### Films with (11-20) faces and their mean nearest-neighbour distance and surface energy

So what we're looking at is mean nearest-neighbour distance and surface energy for 17 films with (11-20) faces, all calculated with PET-MAD-S 1.6 in UPET 0.3.1.

| crystal | crystal structure | film | mean nearest-neighbour distance (Å) | surface energy (J/m²) |
|---|---|---|---|---|
| TlBiTeSe(11-20) | R3m | 8.7 Å | 2.8590 | 0.29 |
| Y2CoAgSb2(11-20) | R3m | 4.6 Å | 2.6168 | 1.07 |
| HfNb2VC4(11-20) | R3m | 6.3 Å | 2.0566 | 3.38 |
| SnPb2Se3(11-20) | P-3m1 | 6.4 Å | 2.8251 | 0.56 |
| SrZrPI(11-20) | R3m | 8.1 Å | 2.7388 | 0.65 |
| ScAl2InN4(11-20) | P3m1 | 5.0 Å | 1.9133 | 1.73 |
| Ge3C(11-20) | P3m1 | 7.2 Å | 2.1213 | 0.72 |
| Ga2SbAs(11-20) | R3m | 8.3 Å | 2.4928 | 0.56 |
| Nb2BP(11-20) | P6_3/mmc | 5.0 Å | 2.2862 | 2.97 |
| CdPbSeS(11-20) | R3m | 8.1 Å | 2.6708 | 0.32 |
| GaInF6(11-20) | R-3 | 5.2 Å | 1.8579 | 0.83 |
| Ti2Pt2SiGe(11-20) | R3m | 8.3 Å | 2.4902 | 2.12 |
| ZnSiO3(11-20) | R-3 | 9.5 Å | 1.7663 | 1.35 |
| Ta6C2N(11-20) | P312 | 10.8 Å | 2.1262 | 3.71 |
| TaMoC2(11-20) | P-6m2 | 5.9 Å | 2.0862 | 3.25 |
| Mg3HgTe3S(11-20) | P3m1 | 11.1 Å | 2.6358 | 0.25 |
| AlInSbAs(11-20) | P3m1 | 6.6 Å | 2.5295 | 0.57 |

If you sort by mean nearest-neighbour distance, the surface energy mostly goes down, so a larger mean nearest-neighbour distance tends to come with a lower surface energy. If you compare Ta6C2N(11-20) with ZnSiO3(11-20), it goes against the trend. Ta6C2N(11-20) has the larger mean nearest-neighbour distance (2.1262 Å against 1.7663 Å), and still its surface energy (3.71 J/m²) is higher than that of ZnSiO3(11-20) (1.35 J/m²). The mean nearest-neighbour distance spans from 1.7663 Å for ZnSiO3(11-20) up to 2.8590 Å for TlBiTeSe(11-20).